Calculated values of volume per atom, maximum zone-centre phonon frequency without LO shift and minimum optical phonon frequency are given for 16 crystals of space group P-4m2. All calculations were carried out in UPET at the PET-OMAD-S+D3(BJ) level.

```
crystal     volume per atom (Å³)  max. phonon at Γ, no LO shift (cm⁻¹)  min. optical phonon at Γ (cm⁻¹)
GaBN2                      8.241                                   933                            329.4
GaInN2                    13.097                                   623                            139.1
GaBAs2                    17.328                                   613                            102.0
Be2TeS                    17.365                                   595                            145.7
KMgScN2                   18.082                                   528                             52.3
Ga2AsP                    20.729                                   352                             75.3
Al2AsP                    21.061                                   424                            102.1
CdZnS2                    21.215                                   317                             65.5
GaInP2                    22.033                                   345                             67.2
GaBSb2                    22.047                                   527                             77.8
AlGa2InAs4                23.358                                   372                             46.0
Cd6SeS5                   24.542                                   296                             30.4
In2AsP                    25.991                                   311                             54.1
GaAlSb2                   27.852                                   335                             55.8
Cd2TeSe                   30.028                                   182                             30.0
GaInSb2                   30.348                                   211                             39.9
```

The volume per atom ranges from 8.241 Å³ for GaBN2 to 30.348 Å³ for GaInSb2. Crystals with a larger volume per atom tend to have a lower maximum zone-centre phonon frequency without LO shift. An exception to this tendency is GaBSb2: its volume per atom is larger than that of Ga2AsP (22.047 Å³ against 20.729 Å³), yet its maximum zone-centre phonon frequency without LO shift is higher (527 cm⁻¹ against 352 cm⁻¹). No monotonic trend of the volume per atom is found along the series Al2AsP 21.061 Å³, Ga2AsP 20.729 Å³, In2AsP 25.991 Å³, although only a single element is replaced by the next one down its group.